**The Young's modulus, density and mean nearest-neighbour distance of crystals of space group Pm-3m that contain nitrogen from calculation**

Collected below are the Young's modulus, density and mean nearest-neighbour distance of 10 crystals of space group Pm-3m that contain nitrogen, obtained from r2SCAN calculations carried out with the unnamed plane-wave code. Unlike the other columns, the mean atomic mass requires no calculation, since it is fixed by the formula.

| crystal | Young's modulus (GPa) | mean atomic mass (u) | density (g/cm³) | mean nearest-neighbour distance (Å) |
|---|---|---|---|---|
| YGa3N4 | 295.86 | 44.26 | 6.62 | 2.231 |
| Y3CdN | 155.66 | 78.63 | 5.82 | 2.611 |
| YAl3N4 | 408.63 | 28.23 | 4.53 | 2.180 |
| Hf3InN4 | 314.27 | 88.29 | 12.21 | 2.290 |
| Sc3InN4 | 351.06 | 38.21 | 5.41 | 2.272 |
| Y3InN4 | 285.26 | 54.70 | 6.37 | 2.424 |
| Ti4C3N | 500.25 | 30.19 | 5.04 | 2.151 |
| Y3CuN | 94.20 | 68.85 | 5.38 | 2.564 |
| V4N3O | 329.85 | 32.72 | 6.24 | 2.057 |
| Ca3SiN | 103.08 | 32.47 | 2.46 | 2.590 |

A larger mean nearest-neighbour distance generally goes along with a lower Young's modulus in this table. Counter to this trend, the mean nearest-neighbour distance of Y3CdN (2.611 Å) is larger than that of Y3CuN (2.564 Å), and yet the Young's modulus of Y3CdN (155.66 GPa) is higher than that of Y3CuN (94.20 GPa). The Young's modulus ranges from 94.20 GPa for Y3CuN to 500.25 GPa for Ti4C3N.